**Crystals that contain nickel and their volume per atom, formation energy and maximum atomic spin moment**

We calculated the volume per atom, formation energy and maximum atomic spin moment of 13 crystals that contain nickel with PBE+U, using VASP 6.6.1, and the results are listed below. We list the mean atomic mass for reference. It is obtained from the formula alone.

| crystal | volume per atom (Å³) | formation energy (eV/atom) | max. spin moment of an atom (μB) | mean atomic mass (u) |
|---|---|---|---|---|
| TiNiO3 (R-3) | 10.4 | −2.61 | 1.78 | 30.9 |
| LiZnNiF6 (P-31c) | 10.9 | −2.44 | 2.32 | 27.2 |
| Sr3NiIrO6 (R-3c) | 13.9 | −2.29 | 1.77 | 55.4 |
| BaNiC2O6 (C2/m) | 12.5 | −2.15 | 1.83 | 31.6 |
| CsNiBO3 (P2_12_12_1) | 15.3 | −2.09 | 1.78 | 41.7 |
| Cr3Ni2O8 (Cmc2_1) | 10.7 | −1.77 | 2.25 | 30.9 |
| LiNiSn2O6 (C2/c) | 12.8 | −1.73 | 1.52 | 39.9 |
| Cr8Fe3NiO16 (P1) | 11.1 | −2.14 | 3.70 | 32.1 |
| LaVNi2O7 (Pmmn) | 13.4 | −1.94 | 1.80 | 38.1 |
| NiCu7O8 (R-3m) | 10.0 | −0.85 | 1.74 | 39.5 |
| TlNi3O4 (I4/m) | 13.3 | −0.80 | 1.71 | 55.6 |
| Ba5V3Ni2O14 (P-3m1) | 15.0 | −2.69 | 1.75 | 49.2 |
| CoNiO3 (R-3) | 9.4 | −1.17 | 1.73 | 33.1 |

On the whole, a larger maximum atomic spin moment goes with a lower mean atomic mass in this table. Expect some exceptions. An example that breaks the pattern: CsNiBO3 (maximum atomic spin moment 1.78 μB, mean atomic mass 41.7 u) and CoNiO3 (maximum atomic spin moment 1.73 μB, mean atomic mass 33.1 u). Although the maximum atomic spin moment of CsNiBO3 is larger, its mean atomic mass is higher. A further counterexample: Sr3NiIrO6 has a larger maximum atomic spin moment than LiNiSn2O6 (1.77 μB and 1.52 μB), yet the mean atomic mass of Sr3NiIrO6 is higher, at 55.4 u against 39.9 u for LiNiSn2O6. The maximum atomic spin moment ranges from 1.52 μB for LiNiSn2O6 up to 3.70 μB for Cr8Fe3NiO16. Compare Sr3NiIrO6 and NiCu7O8. Their maximum atomic spin moment is close (1.77 μB versus 1.74 μB), while their mean atomic mass is not (55.4 u versus 39.5 u).